**Density, band gap and mean nearest-neighbour distance of crystals that contain zinc**

Take 11 crystals that contain zinc. Their density, band gap and mean nearest-neighbour distance were worked out with PBE in CP2K, and that is what the table shows. The mean atomic mass column is different from the others, since it comes straight from the formula rather than from any calculation.

| crystal | structure | density (g/cm³) | band gap (eV) | mean atomic mass (u) | mean nearest-neighbour distance (Å) |
|---|---|---|---|---|---|
| ZnTe | wurtzite | 5.373 | 1.02 | 96 | 2.6838 |
| Zn3CdTe2S2 | Cmm2 | 4.946 | 0.63 | 78 | 2.5056 |
| ZnSnBi2 | R3m | 6.889 | 0.00 | 151 | 2.8413 |
| Zn3CdTe4 | P3m1 | 5.407 | 0.70 | 102 | 2.7056 |
| Zn3HgTe4 | P3m1 | 5.949 | 0.20 | 113 | 2.7104 |
| ZnIn | WC type | 6.651 | 0.00 | 90 | 2.9473 |
| ZrZnAl2N4 | Pm | 4.494 | 2.40 | 33 | 1.9372 |
| Zn3WPb3Sb2O14 | P321 | 6.554 | 2.40 | 64 | 1.9909 |
| ZnTeO4 | F-43m | 2.551 | 0.98 | 43 | 1.8720 |
| ZnAgSi | P-6m2 | 6.468 | 0.00 | 67 | 2.6084 |
| Zn7Se2S5 | R3m | 4.333 | 1.26 | 55 | 2.3795 |

Looking across the table, a larger mean nearest-neighbour distance tends to come with a smaller band gap. Compare ZnTe with Zn3CdTe2S2. The mean nearest-neighbour distance is larger for ZnTe (2.6838 Å against 2.5056 Å), but the band gap of ZnTe is larger (1.02 eV against 0.63 eV).

PBE usually gives volumes slightly larger than measured, and so densities that are slightly too low.